# Formation energy, volume per atom, minimum optical phonon frequency and maximum zone-centre phonon frequency without LO shift of crystals that contain iron

Below are 13 crystals that contain iron with their formation energy, volume per atom, minimum optical phonon frequency and maximum zone-centre phonon frequency without LO shift. I computed every value in UPET 0.3.1 at the PET-OMat-S level.

| crystal | formation energy (eV/atom) | volume per atom (Å³) | min. optical phonon at Γ (cm⁻¹) | max. phonon at Γ, no LO shift (cm⁻¹) |
|---|---|---|---|---|
| NbFeSb (half-Heusler) | −0.3263 | 17.7 | 204.7 | 268.3 |
| MnFeCo2Ni4 (P-4m2) | −0.0598 | 11.1 | 159.0 | 280.0 |
| MnFe3 (R-3m) | 0.0546 | 11.2 | 153.5 | 322.8 |
| Fe2CoNi3 (C2) | −0.0314 | 11.1 | 134.1 | 282.7 |
| Fe3Co4Ni5 (Pmm2) | −0.0527 | 11.0 | 113.9 | 276.3 |
| ThAl8Fe4 (I4/mmm) | −0.4079 | 15.0 | 106.6 | 348.5 |
| Fe2CoNi3Pt2 (Pmm2) | −0.1480 | 12.4 | 98.1 | 254.9 |
| Fe7Ni (Pmmm) | 0.0140 | 11.5 | 96.0 | 303.0 |
| FeNiSi4 (R-3m) | −0.3502 | 13.1 | 93.7 | 351.0 |
| ZrHfAl2Fe2 (P-62m) | −0.3821 | 15.6 | 69.2 | 356.5 |
| Y3Sc3FeSb2 (Amm2) | −0.5854 | 24.5 | 66.5 | 223.3 |
| FeNi2Pt (P-3m1) | −0.0266 | 12.5 | 65.8 | 292.2 |
| Fe7Co5Ni2 (Cmmm) | −0.0151 | 11.5 | −82.9 | 290.2 |

I see a tendency for crystals with a larger volume per atom to have a lower formation energy, with some exceptions. Compare Fe7Ni with Fe3Co4Ni5. With 11.5 Å³ against 11.0 Å³, Fe7Ni has a larger volume per atom, yet its formation energy of 0.0140 eV/atom is higher than the −0.0527 eV/atom of Fe3Co4Ni5. FeNi2Pt is a further exception when compared with MnFeCo2Ni4. Its volume per atom of 12.5 Å³ is larger than the 11.1 Å³ of MnFeCo2Ni4, and still its formation energy of −0.0266 eV/atom is higher than the −0.0598 eV/atom of MnFeCo2Ni4. I split the table into the 8 crystals that contain nickel and the others. The mean volume per atom is 11.8 Å³ for the first group and 16.8 Å³ for the second. In this table Y3Sc3FeSb2 reaches the largest volume per atom, 24.5 Å³, while Fe3Co4Ni5 has the smallest volume per atom, 11.0 Å³.

In this table, a negative frequency stands for an imaginary one. An imaginary frequency means that the structure is not stable in this form.